The values below are calculated, not measured. They give the band gaps of 12 crystals of three elements, from HSE06 runs in PySCF. Before these calculations, all structures had been relaxed with LDA. The calculations do not give the mean atomic mass. We obtain it from the formula.

| crystal | mean atomic mass (u) | band gap (eV) |
|---|---|---|
| ZnHg3Te4 (P-4m2) | 147.19 | 0.247 |
| HgCdTe2 (P3m1) | 142.05 | 0.466 |
| CuSbI4 (P2/m) | 115.48 | 0.810 |
| Al2CdTe4 (I-4) | 96.68 | 2.397 |
| BaHI (P4/nmm) | 88.41 | 3.826 |
| PbClF (half-Heusler) | 87.22 | 4.738 |
| K2IBr (C2/m) | 71.25 | 5.192 |
| CaTlCl3 (cubic perovskite) | 70.16 | 5.048 |
| K2ICl (C2/m) | 60.14 | 5.141 |
| CuSbCl4 (P2/m) | 54.52 | 1.491 |
| SrClF (half-Heusler) | 47.36 | 7.806 |
| BaTiO3 (cubic perovskite) | 46.64 | 3.096 |

In most cases, a crystal with a larger band gap has a lower mean atomic mass. This is a tendency, not a law. BaTiO3 and K2IBr are a counterexample. With 5.192 eV against 3.096 eV, K2IBr has the larger band gap. But its mean atomic mass is higher: 71.25 u, against 46.64 u for BaTiO3. Of all crystals here, SrClF has the largest band gap. Its value is 7.806 eV. The smallest band gap belongs to ZnHg3Te4, with 0.247 eV. Of the crystals here, 3 contain tellurium. For them the mean band gap is 1.037 eV, against 4.128 eV for the others.